**Substitution energy and density of states near the Fermi level of cadmium-doped crystals**

Values of substitution energy and density of states near the Fermi level are given for 10 cadmium-doped crystals. All were obtained from r2SCAN calculations performed with the unnamed code.

```
crystal   crystal structure                      defect  substitution energy (eV)  DOS within 0.4 eV of the Fermi level (states/eV per atom)
NbN                 WC type  Cd-doped, cell of 36 atoms                      5.28                                                      0.206
AlCo              CsCl type  Cd-doped, cell of 32 atoms                      2.70                                                      0.402
TiSi                   Pnma  Cd-doped, cell of 32 atoms                      2.66                                                      0.446
LuAl7Au3               R-3c  Cd-doped, cell of 44 atoms                      2.05                                                      0.150
ThAl2Au2             P4/nmm  Cd-doped, cell of 30 atoms                      1.67                                                      0.360
AlAs              NiAs type  Cd-doped, cell of 48 atoms                      1.18                                                      0.237
AlCu                   C2/m  Cd-doped, cell of 30 atoms                      0.63                                                      0.190
Th3In5                 Cmcm  Cd-doped, cell of 32 atoms                      0.45                                                      0.501
In                   I4/mmm  Cd-doped, cell of 27 atoms                      0.13                                                      0.417
CuAu                 P4/mmm  Cd-doped, cell of 32 atoms                      0.09                                                      0.272
```

The density of states near the Fermi level does not vary in any consistent way with the substitution energy among these crystals. Of the crystals listed, Cd-doped Th3In5 has the highest density of states near the Fermi level (0.501 states/eV per atom) and Cd-doped LuAl7Au3 the lowest (0.150 states/eV per atom). All defects are neutral, and their energies refer to atoms exchanged with the pure elements.